For 6 films with (001) faces, the following table gives the electron affinity, ionisation energy and minimum direct gap. All values were calculated with vdW-DF-cx, using SIESTA 5.4.2. The calculations use structures that had previously been relaxed with PBEsol.

```
crystal,crystal structure,film,electron affinity (eV),ionisation energy (eV),minimum direct gap (eV)
ZrGeO4(001),I4_1/a,10.5 Å,3.554,7.4,3.870
ZrTiO4(001),P2_1,5.1 Å,1.700,4.4,2.861
La2O3(001),P-3m1,6.0 Å,1.429,5.5,4.163
Al4GeO8(001),C2/m,7.6 Å,4.987,6.7,1.732
Ba2ZrO4(001),I4/mmm,20.2 Å,0.379,3.3,3.076
HfO2(001),Pbca,10.1 Å,3.849,7.1,3.402
```

Looking down the column for electron affinity, we find the largest value for Al4GeO8(001) (4.987 eV) and the smallest for Ba2ZrO4(001) (0.379 eV). On the whole, the ionisation energy is higher where the electron affinity is larger, though the tendency is not without exceptions. Compare Al4GeO8(001) with ZrGeO4(001). The electron affinity of Al4GeO8(001) is 4.987 eV, that of ZrGeO4(001) 3.554 eV, and yet the ionisation energy of Al4GeO8(001) (6.7 eV) is lower than that of ZrGeO4(001) (7.4 eV). Dividing the table into the 3 crystals that contain zirconium and those that do not gives mean electron affinity values of 1.878 eV and 3.422 eV respectively.